Calculated shear modulus and effective electron mass of crystals that contain chlorine

The table below lists the shear modulus and effective electron mass of 6 crystals that contain chlorine. All values were calculated with r2SCAN+D3(BJ) in VASP 6.6.1.

| crystal | shear modulus (GPa) | electron mass (mₑ) |
|---|---|---|
| HgCl (I4/mmm) | 6.8 | 0.6 |
| BeCl2 (Ibam) | 8.3 | 0.6 |
| Mg3I5Cl (P31m) | 9.8 | 0.6 |
| Mg3ICl5 (P31m) | 10.6 | 0.4 |
| Mg2AsCl (P3m1) | 12.7 | 0.3 |
| La2GeCl2 (R-3m) | 15.3 | 0.4 |

The effective electron mass and the shear modulus tend to move in opposite directions here: a larger effective electron mass usually comes with a lower shear modulus. La2GeCl2 and Mg2AsCl go against this trend. La2GeCl2 has the larger effective electron mass of the two (0.4 mₑ against 0.3 mₑ), yet its shear modulus (15.3 GPa) is higher than that of Mg2AsCl (12.7 GPa). The shear modulus is highest for La2GeCl2 (15.3 GPa) and lowest for HgCl (6.8 GPa).